**Effective electron mass and volume per atom for a set of crystals that contain zirconium**

The values in the table below are the effective electron mass and volume per atom of 14 crystals that contain zirconium, calculated with r2SCAN using the unnamed plane-wave code.

| crystal | structure | electron mass (mₑ) | volume per atom (Å³) |
|---|---|---|---|
| Zr2GeSnO8 | I-42m | 0.5 | 10.92 |
| La4Zr3HfO14 | R-3m | 1.1 | 14.33 |
| Ba4ZrHfPb2O12 | I4/mmm | 0.2 | 15.20 |
| ZrSnPb2O6 | Pmm2 | 0.4 | 14.18 |
| ZrHfO4 | P2/c | 0.6 | 14.18 |
| SrZr2PbS6 | Pmm2 | 0.4 | 26.01 |
| Zr2As3S12N | Pm | 0.8 | 25.31 |
| BaSrZr2O6 | R3m | 0.5 | 14.59 |
| Ba3Zr2HfO9 | P4/mmm | 0.5 | 14.77 |
| Sr2ZrSnO6 | P4/mcc | 0.4 | 13.60 |
| ZrHf2SnS8 | I-42m | 0.6 | 20.84 |
| ZrSi3O8 | P2/m | 0.9 | 8.98 |
| Zr3TiNi4Ge4 | P-43m | 0.8 | 16.28 |
| BaSrZr2O6 | Cmmm | 0.5 | 14.47 |

Of all the crystals in the table, SrZr2PbS6 has the largest volume per atom, at 26.01 Å³, while ZrSi3O8 has the smallest, at 8.98 Å³. Sorting the table by effective electron mass does not bring the volume per atom into any recognisable order. If you separate out the 3 crystals that contain sulfur, their mean volume per atom is 24.05 Å³, against 13.77 Å³ for the remaining ones.